**A table of crystals that contain niobium with minimum direct gap and formation energy**

We ran PBE+D3(BJ) in VASP 6.6.1 on 6 crystals that contain niobium. What came out is the minimum direct gap and formation energy you see in the table. Everything is calculated except the mean atomic mass. That one you read off the formula.

```
crystal     structure  minimum direct gap (eV)  mean atomic mass (u)  formation energy (eV/atom)
NbBiCl8          C2/m                      0.5                 58.55                      -1.150
NbAlAs2Br2         Pm                      0.6                 71.59                      -0.436
NbReWS6            Cm                      1.0                 72.81                      -0.978
NbReMo2S8        Imm2                      1.5                 60.62                      -1.010
NbAgSe2O7        Cmcm                      1.5                 42.79                      -1.316
Nb2O5            Pbam                      2.6                 37.97                      -2.600
```

Which crystal has the highest formation energy? That's NbAlAs2Br2, at -0.436 eV/atom. The lowest belongs to Nb2O5, at -2.600 eV/atom. Now compare the mean atomic mass with the formation energy. A higher mean atomic mass mostly comes with a higher formation energy. The trend isn't perfect. Compare NbReWS6 with NbAlAs2Br2. Mean atomic mass: 72.81 u and 71.59 u. Formation energy: -0.978 eV/atom and -0.436 eV/atom. So NbReWS6 has the higher mean atomic mass, but its formation energy is lower.